### Calculated density and volume per atom of crystals of space group R-3 that contain oxygen

Below are 13 crystals of space group R-3 that contain oxygen with their density and volume per atom. The values come from calculations with PET-OMat-S, run in UPET 0.3.1. The mean atomic mass was not calculated with the other values. It is taken from the formula.

```
crystal     mean atomic mass (u)  density (g/cm³)  volume per atom (Å³)
Li8CrO6                       14              2.7                  8.30
MgMnC2O6                      20              3.2                 10.19
Sc2AlFeO6                     27              4.2                 10.71
Ti2AlFeO6                     27              4.3                 10.71
Ba2CdB6O12                    31              4.0                 12.82
TiCoO3                        31              4.9                 10.55
Ti3SnO8                       33              5.3                 10.22
MnZnO3                        34              5.5                 10.25
LuScB2O6                      34              5.2                 10.79
Li2TaVO6                      34              5.6                 10.17
GaNiO3                        35              5.9                  9.92
CaSnO3                        41              5.0                 13.86
La2ScAlO6                     45              6.0                 12.31
```

La2ScAlO6 has the highest density in the table, 6.0 g/cm³. Li8CrO6 has the lowest density, 2.7 g/cm³. Most pairs of crystals follow one pattern. The one with the higher mean atomic mass also has the higher density. One exception is CaSnO3 against MnZnO3. CaSnO3 has the higher mean atomic mass (41 u against 34 u), but its density is lower: 5.0 g/cm³ against 5.5 g/cm³. Although its atoms are heavier, CaSnO3 is less dense than MnZnO3. The volume per atom decides this. It is 13.86 Å³ for CaSnO3 and 10.25 Å³ for MnZnO3. Density equals mean atomic mass over volume per atom.